Listed below are 6 crystals that contain mercury together with their formation energy, Fermi velocity and volume per atom. These quantities were computed at the PBEsol level, and GPAW was used for all calculations.

```
crystal	structure	formation energy (eV/atom)	mean Fermi velocity (×10⁵ m/s)	volume per atom (Å³)
HgGeTeS	P4/mmm	-0.05	6.954	23.6
Ag2HgSi	F-43m	0.29	7.478	17.9
GaHgRe2	P4/mmm	0.65	4.726	15.7
Hg2AsF	P3m1	-0.38	6.442	22.8
Zn2InHg	F-43m	0.18	16.102	19.8
Hg2Sn	antifluorite	0.04	10.567	27.3
```

In most cases, the formation energy is lower where the volume per atom is larger. Contrary to this tendency, Hg2Sn has a larger volume per atom than Hg2AsF (27.3 Å³ against 22.8 Å³), while its formation energy is higher (0.04 eV/atom against -0.38 eV/atom).